Crystals of space group Cm and their mean nearest-neighbour distances

Calculations with PBEsol, run in VASP 6.6.1, provide the mean nearest-neighbour distances of the 13 crystals of space group Cm listed below. The column for mean atomic mass follows from the formula of each crystal and does not depend on the calculations.

| crystal | mean nearest-neighbour distance (Å) | mean atomic mass (u) |
|---|---|---|
| Al2Se2S | 2.332 | 48.79 |
| Nb2AsP | 2.546 | 72.93 |
| ScAl2N3 | 1.916 | 23.49 |
| Mg3Hg2Te3S2 | 2.648 | 92.10 |
| YSc3GaN5 | 2.179 | 36.35 |
| CuAg2Se2C3SN3 | 1.542 | 45.61 |
| NaLi2Sc3N3Cl3 | 2.284 | 26.68 |
| ScGa2In3N6 | 2.017 | 51.08 |
| HfTiN2 | 2.144 | 63.59 |
| MgMnTeSe | 2.738 | 71.45 |
| Cu6SeS5 | 2.206 | 51.71 |
| HgPb4SeS4 | 2.685 | 123.66 |
| Al2Ga2InN5 | 1.926 | 37.83 |

The mean nearest-neighbour distance ranges from 1.542 Å for CuAg2Se2C3SN3 to 2.738 Å for MgMnTeSe. A higher mean atomic mass is usually accompanied by a larger mean nearest-neighbour distance in this table. An exception is ScGa2In3N6 compared with NaLi2Sc3N3Cl3. Its mean atomic mass is higher: 51.08 u versus 26.68 u. Its mean nearest-neighbour distance is smaller: 2.017 Å versus 2.284 Å.

Such calculations leave open whether every crystal listed can be made. Some exist only on paper.